### Minimum direct gaps of crystals that contain gallium

Below are minimum direct gaps of 13 crystals that contain gallium. The values come from PBE+D4 calculations run in CP2K 2026.2. Before this step, each structure was relaxed with PBEsol. Mean atomic mass follows directly from composition and needs no calculation.

```
crystal            minimum direct gap (eV)  mean atomic mass (u)
AlGaO3 (Cm)                           3.30                  28.9
ZnAlGaO4 (Imma)                       3.28                  32.3
K2NaGaCl6 (Fm-3m)                     2.79                  38.4
Al3Ga5N8 (Cm)                         2.75                  33.9
GaN (wurtzite)                        1.91                  41.9
GaInO3 (R3c)                          1.78                  46.5
K2GaInCl6 (Fm-3m)                     1.56                  47.5
GaB2As3 (Cmc2_1)                      1.30                  52.7
GaIn3P4 (P-43m)                       0.82                  67.3
Ga2Cu2SeS3 (C2)                       0.52                  55.2
GaIn6P7 (R3m)                         0.50                  69.7
GaIn2AsP2 (Imm2)                      0.38                  72.7
GaAs (wurtzite)                       0.36                  72.3
```

AlGaO3 has the largest minimum direct gap, 3.30 eV. GaAs has the smallest, 0.36 eV. The table shows minimum direct gap falling as mean atomic mass rises. Crystals with a higher mean atomic mass mostly have a smaller minimum direct gap. K2NaGaCl6 and Al3Ga5N8 go against this tendency. K2NaGaCl6 has the higher mean atomic mass (38.4 u against 33.9 u), yet its minimum direct gap is larger: 2.79 eV against 2.75 eV.